Distance to the site's neighbours and change in volume per atom of point defects in crystals that contain antimony

Each row is one of 8 point defects in crystals that contain antimony, with its distance to the site's neighbours and change in volume per atom as calculated with CHGNet 0.3.0 in the chgnet package.

| crystal | crystal structure | defect | mean distance to neighbours (Å) | change in volume (%) |
|---|---|---|---|---|
| AlGa3SbP3 | P3m1 | Zn-doped, cell of 32 atoms | 2.46 | -0.13 |
| Li2NbSbO6 | R3 | Pb-doped, cell of 40 atoms | 2.54 | 4.88 |
| Ga3Sb2As | I-4m2 | 11.1% Se | 2.65 | 0.21 |
| Al5InSb6 | Pm | Zn-doped, cell of 24 atoms | 2.67 | -0.48 |
| In3SbP2 | P3m1 | Ge-doped, cell of 24 atoms | 2.67 | -1.71 |
| Al5Sb2As2P | Cm | Te-doped, cell of 30 atoms | 2.76 | 0.19 |
| PtSb2 | Pa-3 | 12.5% Bi | 2.86 | 1.51 |
| K5Sr2Sb3 | I4/mmm | Rb-doped, cell of 30 atoms | 3.90 | 0.14 |

As for distance to the site's neighbours and change in volume per atom, I can't see a clear link between them in these numbers. If we look down the change in volume per atom column, Pb-doped Li2NbSbO6 has the largest change in volume per atom, 4.88 %, while Ge-doped In3SbP2 has the smallest change in volume per atom, -1.71 %. Averaging the change in volume per atom over the 3 crystals that contain phosphorus gives -0.55 %. Over the others it gives 1.25 %.